### Sodium-doped crystals: distance to the site's neighbours and substitution energy

For 14 sodium-doped crystals I calculated the distance to the site's neighbours and substitution energy with PBEsol, using the unnamed plane-wave code, and collected the results in the table below.

```
crystal     crystal structure                      defect  mean distance to neighbours (Å)  substitution energy (eV)
RuO2                 P4_2/mnm  Na-doped, cell of 24 atoms                           2.1880                     -0.20
BiFeO3                    R3c  Na-doped, cell of 40 atoms                           2.2176                      0.02
SiC                    P6_3mc  Na-doped, cell of 32 atoms                           2.2293                      6.75
HfTi4N5                  R-3m  Na-doped, cell of 40 atoms                           2.2466                      2.16
MgSiN2                 Pna2_1  Na-doped, cell of 32 atoms                           2.2844                      3.46
HfC                 rock salt  Na-doped, cell of 32 atoms                           2.4101                      7.32
Ge                    diamond  Na-doped, cell of 32 atoms                           2.6938                      2.67
GaCuHg2Se4              I-42m  Na-doped, cell of 32 atoms                           2.7202                     -0.80
W                         bcc  Na-doped, cell of 32 atoms                           2.7704                      3.78
MgSe                 wurtzite  Na-doped, cell of 36 atoms                           2.7886                      2.28
LiZrAlPd                F-43m  Na-doped, cell of 32 atoms                           2.7892                      1.60
BaTiO3                    R3m  Na-doped, cell of 45 atoms                           2.8207                      4.76
Au                        fcc  Na-doped, cell of 27 atoms                           2.8795                     -0.62
SnS2                    Fd-3m  Na-doped, cell of 24 atoms                           3.0272                      1.47
```

If you compare the substitution energy column with the distance to the site's neighbours column, there is no clear pattern between them in this set. The largest distance to the site's neighbours in the table belongs to Na-doped SnS2 (3.0272 Å). The smallest belongs to Na-doped RuO2 (2.1880 Å).

Note on conventions: neutral defects only, and energies relative to the pure elements as the source or sink of atoms.